This table brings together 10 crystals that contain tin and their band gaps. The numbers come from LDA calculations run in CP2K. The atomic positions and cell shapes were relaxed in advance, using rev-vdW-DF2. The mean atomic mass is not a result of the calculations. It follows directly from the formula.

\begin{tabular}{lrrr}
\hline
crystal & structure & band gap (eV) & mean atomic mass (u) \\
\hline
VSn3SeS7 & P3m1 & 0.0 & 59.21 \\
GeSn4C3 & P3m1 & 0.0 & 72.94 \\
CdSn2O3 & P4/nmm & 0.0 & 66.30 \\
ZnCuSn2O4 & P4mm & 0.0 & 53.79 \\
ZnSnO2 & R-3m & 0.3 & 54.02 \\
GeSnO2 & Pmm2 & 0.5 & 55.83 \\
MnSnP2S6 & C2 & 1.0 & 42.80 \\
MgZnSn2O4 & P4mm & 1.4 & 48.89 \\
Sn3SeO6 & P-1 & 1.5 & 53.11 \\
MoSnO5 & P2\_1/m & 2.3 & 42.09 \\
\hline
\end{tabular}

If you sort the crystals by band gap, the mean atomic mass generally falls as you go, if not at every single step. Not every crystal fits, though. GeSnO2 has a larger band gap than ZnCuSn2O4 (0.5 eV against 0.0 eV), yet a higher mean atomic mass (55.83 u against 53.79 u).

Keep in mind that LDA usually gives band gaps smaller than those measured.